The table below lists the minimum optical phonon frequency, formation energy, maximum zone-centre phonon frequency without LO shift and mean nearest-neighbour distance of 6 crystals that contain antimony, calculated with PET-OMat-S in UPET.

| crystal | structure | min. optical phonon at Γ (cm⁻¹) | formation energy (eV/atom) | max. phonon at Γ, no LO shift (cm⁻¹) | mean nearest-neighbour distance (Å) |
|---|---|---|---|---|---|
| GeSb2Te2Se2 | I-4m2 | -111 | -0.0662 | 137 | 2.8966 |
| Mg2CdCu3Sb4 | P-42m | -27 | 0.0482 | 220 | 2.7013 |
| Ba2SbAsS6 | Fm-3m | -148 | -0.8257 | 294 | 2.6796 |
| FeSb3 | Im-3 | 68 | -0.0238 | 251 | 2.5540 |
| TaSbSe5 | I4mm | -29 | 0.0199 | 278 | 2.5078 |
| GaIn2SbN4 | Cm | 49 | 0.1590 | 585 | 2.0703 |

Of all entries, GeSb2Te2Se2 had the largest mean nearest-neighbour distance (2.8966 Å) and GaIn2SbN4 the smallest (2.0703 Å). Crystals with a larger mean nearest-neighbour distance generally had a lower maximum zone-centre phonon frequency without LO shift. The trend did not hold for Ba2SbAsS6 compared with FeSb3. Although Ba2SbAsS6 had the larger mean nearest-neighbour distance (2.6796 Å versus 2.5540 Å), its maximum zone-centre phonon frequency without LO shift (294 cm⁻¹) was higher than that of FeSb3 (251 cm⁻¹). The phonon frequencies were tabulated with imaginary values listed as negative numbers. Where a negative frequency appeared, the structure was judged not to be stable in this form.